The table below lists the Poisson's ratio and estimated Vickers hardness of 16 crystals that contain tin, all calculated with PET-OMAD-S in UPET.

```
crystal            Poisson's ratio  estimated Vickers hardness (GPa)
Si3Sn3N8 (R3)               0.3217                                11
SiGe2Sn (P-4m2)             0.2944                                 4
Si7Sn (R3m)                 0.2844                                 6
Si8GeSn3 (C2)               0.2806                                 5
SiSn (P-6m2)                0.2785                                 4
Si7Sn (Amm2)                0.2765                                 6
Si4GeSn (C222_1)            0.2667                                 6
Si8Ge2SnC (P1)              0.2653                                 7
Ge9Sn (Cm)                  0.2573                                 5
Ge7Sn (Pmn2_1)              0.2570                                 5
Si4Ge3Sn (P-43m)            0.2551                                 6
SnC (zinc blende)           0.2414                                12
SnC7 (P-43m)                0.2180                                29
Si2SnC3 (Cmc2_1)            0.2056                                20
Si2Ge3SnC6 (Cm)             0.2033                                20
Si4SnC5 (Cm)                0.2017                                22
```

Si3Sn3N8 has the highest Poisson's ratio here, 0.3217, while Si4SnC5 has the lowest Poisson's ratio, 0.2017. On the whole, the estimated Vickers hardness goes down as the Poisson's ratio goes up: where the Poisson's ratio is higher, the estimated Vickers hardness tends to be lower. The tendency does not hold everywhere. Compare Si3Sn3N8 and Ge9Sn: the Poisson's ratio is 0.3217 for Si3Sn3N8 and 0.2573 for Ge9Sn, while the estimated Vickers hardness is 11 GPa for Si3Sn3N8 and 5 GPa for Ge9Sn, so the estimated Vickers hardness of Si3Sn3N8 is higher. The 6 crystals that contain carbon have a mean Poisson's ratio of 0.2225, the others one of 0.2772.